## Formation energy and volume per atom in a set of crystals of space group Fm-3m

For 15 crystals of space group Fm-3m, the formation energy and volume per atom were calculated with PBE, using VASP, and are listed in the table.

| crystal | formation energy (eV/atom) | volume per atom (Å³) |
|---|---|---|
| ZrNbF6 | -2.98 | 18.3 |
| CaLaTa2O6 | -2.75 | 13.3 |
| Sr2CuWO6 | -2.23 | 12.8 |
| Rb2SnCl6 | -1.52 | 31.5 |
| K3ScI6 | -1.43 | 48.4 |
| Zr6Co16Si7 | -0.68 | 12.7 |
| ScTaGe2S6 | -0.35 | 22.9 |
| Sc6Cr8Ga8Rh7 | -0.35 | 15.9 |
| Li3Hg | -0.29 | 17.4 |
| Co21Mo2B6 | -0.22 | 9.8 |
| Cr12Fe11C6 | 0.01 | 9.8 |
| GaPb3 | 0.08 | 29.4 |
| Ca6Mg17Mn6 | 0.10 | 24.1 |
| V6Mn16Rh7 | 0.12 | 14.8 |
| FePt7Ru8Bi8 | 0.21 | 19.5 |

Of all entries, ZrNbF6 shows the lowest formation energy, -2.98 eV/atom, while FePt7Ru8Bi8 shows the highest, 0.21 eV/atom. No clear trend links the formation energy to the volume per atom in the data shown.